**Sheets that contain lead: ionisation energy and energy above the bulk**

Each row is one of 6 sheets that contain lead, and the columns give its ionisation energy and energy above the bulk as calculated with LDA using SIESTA 5.4.2.

| crystal | form | ionisation energy (eV) | energy above the bulk (J/m²) |
|---|---|---|---|
| SnPb2O3 | single layer | 4.51 | 0.4 |
| PbSe | 3 layers | 4.56 | 0.5 |
| PbBi2Te4 | 2 layers | 5.14 | 0.4 |
| PbSeO3 | single layer | 5.99 | 0.9 |
| PbI2 | 4 layers | 6.16 | 0.2 |
| PbF4 | 3 layers | 10.77 | 0.5 |

Start with the extremes: the energy above the bulk is highest for PbSeO3, at 0.9 J/m², and lowest for PbI2, at 0.2 J/m². In this table, ionisation energy and energy above the bulk show no clear relation.